# Basal-plane lattice thermal conductivity at 300 K and mean nearest-neighbour distance of crystals that contain cadmium

Below are basal-plane lattice thermal conductivity at 300 K and mean nearest-neighbour distance for 14 crystals that contain cadmium. The values come from PET-OMat-S+D3(BJ) calculations run in UPET 0.3.1. Unlike the other columns, the mean atomic mass needs no calculation. The formula fixes it.

```
crystal           basal-plane lattice thermal conductivity at 300 K (W/(m K))  mean atomic mass (u)  mean nearest-neighbour distance (Å)
CdBr2 (R-3m)                                                                2                 90.74                               2.7986
Cd3TeS2 (P3m1)                                                              3                 88.16                               2.5822
CsCdP (P4/nmm)                                                              3                 92.10                               2.9962
KCdP (P4/nmm)                                                               3                 60.83                               2.9232
CdCl2 (R-3m)                                                                3                 61.10                               2.6561
RbCdP (P4/nmm)                                                              3                 76.28                               2.9597
Cd3TeSe2 (I-4m2)                                                            4                103.80                               2.6880
Zn2CdSe3 (P3m1)                                                             5                 80.01                               2.4810
Zn3CdSe4 (P-4m2)                                                            8                 78.05                               2.4805
CdS (P6_3mc)                                                               10                 72.23                               2.5387
Zn3CdSeS3 (R3m)                                                            11                 60.46                               2.3813
BeCdSe2 (P-4m2)                                                            11                 69.84                               2.3545
Zn2CdO3 (P3m1)                                                             12                 48.53                               2.0102
Zn3CdS4 (P-4m2)                                                            14                 54.60                               2.3600
```

Mostly, the basal-plane lattice thermal conductivity at 300 K is lower in crystals whose mean nearest-neighbour distance is larger. CsCdP and CdBr2 go against this. CsCdP has the larger mean nearest-neighbour distance (2.9962 Å against 2.7986 Å), yet its basal-plane lattice thermal conductivity at 300 K is higher: 3 W/(m K) against 2 W/(m K). The same break shows for Cd3TeSe2 against Cd3TeS2. With the larger mean nearest-neighbour distance, 2.6880 Å against 2.5822 Å, Cd3TeSe2 still has a basal-plane lattice thermal conductivity at 300 K that is higher, 4 W/(m K) against 3 W/(m K). Zn3CdS4 has the highest basal-plane lattice thermal conductivity at 300 K in the table, 14 W/(m K). CdBr2 has the lowest, 2 W/(m K).